We calculated the maximum atomic spin moment, density of states near the Fermi level and degree of spin polarisation near the Fermi level of 10 crystals of space group R3m with LDA. The calculations used SIESTA. The table gives the results. We used structures relaxed with PBEsol.

```
crystal	max. spin moment of an atom (μB)	DOS within 0.2 eV of the Fermi level (states/eV per atom)	degree of spin polarisation (%)
HfFeNO	2.86	0.5	100
HfCrNO	1.06	0.4	94
Mn2NiPdSb2	3.91	0.3	89
CoNi2Cu2	1.49	1.0	51
ZrCrCN	1.96	0.6	51
KTiSe2	0.74	0.6	31
Co3PtRh	1.68	1.4	26
Co2NiRu2	1.59	1.3	26
CoRu3Mo3	0.56	1.2	9
Al3CoCu3	0.43	0.5	7
```

In most cases, a higher degree of spin polarisation near the Fermi level goes with a larger maximum atomic spin moment. HfCrNO and Co3PtRh go against this trend. The degree of spin polarisation near the Fermi level of HfCrNO is higher (94 % against 26 %). Yet its maximum atomic spin moment is smaller: 1.06 μB against 1.68 μB. On average, the degree of spin polarisation near the Fermi level is 24 % for the 5 crystals that contain cobalt. For the rest, it is 73 %.